For 11 crystals of space group Amm2 we calculated the volume per atom, net spin moment per atom and formation energy with PBE, using VASP 6.6.1, and the results are collected in the following table.

```
crystal,volume per atom (Å³),net moment per atom (μB),formation energy (eV/atom)
ScAlCo,15.5,0.049,-0.477
TaVNi,14.0,0.000,-0.218
Ba2Fe4AsP3,18.4,0.000,-0.773
MgCoNi,13.2,0.550,-0.125
La2Ga4FeNi,20.3,0.252,-0.529
TiCoMo,14.6,0.090,-0.111
Al12FeNi,15.2,0.000,-0.166
ZrFeRe,16.1,0.583,-0.297
V3Mo3C4,10.2,0.000,-0.035
CoAuC2,13.7,0.396,0.934
NbAlCo,14.2,0.002,-0.377
```

As a rule of thumb for this table, the volume per atom is smaller in crystals whose formation energy is higher. The tendency does not hold everywhere. Compare TiCoMo and TaVNi: the formation energy is -0.111 eV/atom for TiCoMo and -0.218 eV/atom for TaVNi, while the volume per atom is 14.6 Å³ for TiCoMo and 14.0 Å³ for TaVNi, so the volume per atom of TiCoMo is larger. Likewise, Al12FeNi has a higher formation energy than NbAlCo (-0.166 eV/atom and -0.377 eV/atom, respectively), while its volume per atom is larger (15.2 Å³ against 14.2 Å³). The volume per atom spans from 10.2 Å³ for V3Mo3C4 to 20.3 Å³ for La2Ga4FeNi. The mean volume per atom is 17.5 Å³ for the 4 crystals that contain iron and 13.6 Å³ for those that do not.